Table: minimum direct gap, mean nearest-neighbour distance, electron affinity and surface energy of films that contain bromine

Calculations with PBEsol in GPAW 26.7.0 gave the minimum direct gap, mean nearest-neighbour distance, electron affinity and surface energy listed here. The table holds 10 films that contain bromine.

```
crystal,crystal structure,film,minimum direct gap (eV),mean nearest-neighbour distance (Å),electron affinity (eV),surface energy (J/m²)
PbBrF(100),P4/nmm,10.4 Å,2.8,2.6111,3.36,0.3
CsPbBr3(010),Pnma,6.8 Å,3.4,2.9799,2.45,0.2
CsBr(110),CsCl type,12.0 Å,4.0,3.6319,1.27,0.2
NaBr(001),rock salt,11.8 Å,4.2,2.9339,2.17,0.1
In2IBr(010),Amm2,4.6 Å,1.8,3.0096,3.45,0.1
KAgBr2(10-10),P-3m1,7.3 Å,2.3,2.8817,3.10,0.1
PbBr2(100),rutile,7.0 Å,3.1,2.8348,3.62,0.1
Cs2PtBr6(110),Fm-3m,3.8 Å,1.9,2.7158,4.42,0.1
CuAgBrCl(11-20),P3m1,4.0 Å,1.5,2.2986,3.64,0.1
CuBr(110),zinc blende,7.9 Å,1.1,2.3875,4.20,0.1
```

The largest mean nearest-neighbour distance in the table belongs to CsBr(110). The smallest belongs to CuAgBrCl(11-20). Compare electron affinity and mean nearest-neighbour distance. In most cases, the crystal with the larger electron affinity has the smaller mean nearest-neighbour distance. Compare In2IBr(010) with NaBr(001). In2IBr(010) has the larger electron affinity: 3.45 eV against 2.17 eV. Its mean nearest-neighbour distance is larger, though: 3.0096 Å against 2.9339 Å. The same happens with PbBr2(100) and PbBrF(100). Here PbBr2(100) has a larger electron affinity of 3.62 eV, while PbBrF(100) has 3.36 eV. Still, the mean nearest-neighbour distance of PbBr2(100) is larger: 2.8348 Å, compared with 2.6111 Å for PbBrF(100).